This table collects calculated longitudinal speed of sound, shear modulus and elastic constant C33 for 6 crystals of three elements. The calculations were carried out in CP2K with PBE.

```
crystal,structure,longitudinal speed of sound (km/s),shear modulus (GPa),C33 (GPa)
AlIn2N3,P-3m1,6.7,103.44,391.8
SiGeO4,I-4m2,8.4,104.99,283.1
TaGaC2,R3m,5.4,65.23,263.3
Co2NCl,P-4m2,5.1,27.79,222.6
PdPtSe2,P-3m1,3.6,9.82,156.4
AlBSb2,R3m,4.9,41.88,151.4
```

The shear modulus ranges from 9.82 GPa for PdPtSe2 up to 104.99 GPa for SiGeO4. In most cases a higher longitudinal speed of sound goes with a higher shear modulus. Co2NCl and AlBSb2 are a case where the tendency fails, since Co2NCl has the higher longitudinal speed of sound (5.1 km/s compared with 4.9 km/s) but a shear modulus that is lower (27.79 GPa compared with 41.88 GPa).